**Crystals that contain sulfur: minimum direct gaps**

We run G0W0@PBE calculations in VASP 6.6.1 on 11 crystals that contain sulfur and collect their minimum direct gaps in the table below. The geometry comes from another method: we relax each crystal structure with LDA before computing anything else. Unlike the other columns, the mean atomic mass follows from the formula rather than from the calculations. These results leave open whether every crystal in the list can be made, and some of them exist only on paper.

```
crystal,minimum direct gap (eV),mean atomic mass (u)
SiS2 (I-42d),4.084,31
Zn2SeS (P3m1),2.825,60
MgZn2S3 (P3m1),3.775,42
GeS2 (I-42d),3.718,46
FeAsS (P2_1/c),1.167,54
FeS2 (Pnnm),1.135,40
ScAlGa2S6 (R3),2.220,40
BaS (rock salt),3.539,85
NaTaSO2 (P4/mmm),2.339,54
ZnCdSeS (P3m1),1.686,72
ScPS4 (I-4),2.959,34
```

Sorting by mean atomic mass doesn't sort the crystals by minimum direct gap in any clear way. SiS2 has the largest minimum direct gap in the table, 4.084 eV, and FeS2 has the smallest, 1.135 eV.